## Films that contain tin, work function, mean nearest-neighbour distance and density of states near the Fermi level

For 9 films that contain tin we now have work function, mean nearest-neighbour distance and density of states near the Fermi level, calculated at the PBE level in VASP. They are all in the table.

```
crystal         crystal structure                     film  work function (eV)  mean nearest-neighbour distance (Å)  DOS within 0.2 eV of the Fermi level (states/eV per atom)
AuPdSn2(11-20)              P-3m1                    8.5 Å                4.41                               2.7475                                                       0.64
La3Sn(111)             Cu3Au type                   11.7 Å                3.05                               3.4257                                                       1.42
CeSn3(111)                      –   8 Å, Ce at the surface                3.86                               3.2767                                                       1.96
InSn(10-11)                     –  12 Å, Sn at the surface                4.14                               3.1652                                                       0.46
AuSn2(100)                   Pbca                    3.5 Å                4.37                               2.7341                                                       0.45
NiAuSn2(11-20)              P-3m1                   10.4 Å                4.48                               2.6238                                                       0.61
CoNiCuSn(010)              P2_1/m                    8.6 Å                4.55                               2.5177                                                       0.98
AgSnSe2(11-20)               R-3m                    4.1 Å                5.06                               2.6324                                                       0.64
Sn3Se2O4(100)                   –   7 Å, Se at the surface                4.81                               2.1945                                                       0.19
```

Mean nearest-neighbour distance and work function tend to move in opposite directions here: where the mean nearest-neighbour distance is larger, the work function is mostly smaller. Not every pair follows it. For AgSnSe2(11-20) the mean nearest-neighbour distance is 2.6324 Å and for CoNiCuSn(010) it is 2.5177 Å, but the work function of AgSnSe2(11-20) (5.06 eV) is larger than that of CoNiCuSn(010) (4.55 eV).